Band gaps across crystals that contain sulfur

Below are the band gaps of 8 crystals that contain sulfur. None of these numbers are measured. They come from PW91 calculations done in FLEUR MaX-R8.1. Before these calculations, the structures had been relaxed with a different method, PBE. The mean atomic mass is listed for reference. It is fixed by the formula rather than computed.

\begin{tabular}{lrrr}
\hline
crystal & structure & mean atomic mass (u) & band gap (eV) \\
\hline
Sn3PbS4 & R-3m & 86.45 & 0.000 \\
CoNiRh4S8 & F-43m & 56.12 & 0.000 \\
Cd2HgSeS2 & P3m1 & 94.75 & 0.000 \\
ZnS & NiAs type & 48.72 & 0.381 \\
SrIn2S4 & Cccm & 63.64 & 2.133 \\
KYS2 & R-3m & 48.03 & 2.355 \\
Ta2SbPS2 & Cm & 96.46 & 0.000 \\
TiCu4S4 & I-42m & 47.81 & 1.424 \\
\hline
\end{tabular}

The mean atomic mass and the band gap broadly run in opposite directions here. A higher mean atomic mass usually means a smaller band gap, though not in every case. SrIn2S4 and ZnS are a case where the trend breaks. Although SrIn2S4 has the higher mean atomic mass, at 63.64 u versus 48.72 u, its band gap is larger, at 2.133 eV versus 0.381 eV. ZnS and KYS2 have nearly the same mean atomic mass (48.72 u and 48.03 u), but their band gaps differ clearly, at 0.381 eV and 2.355 eV.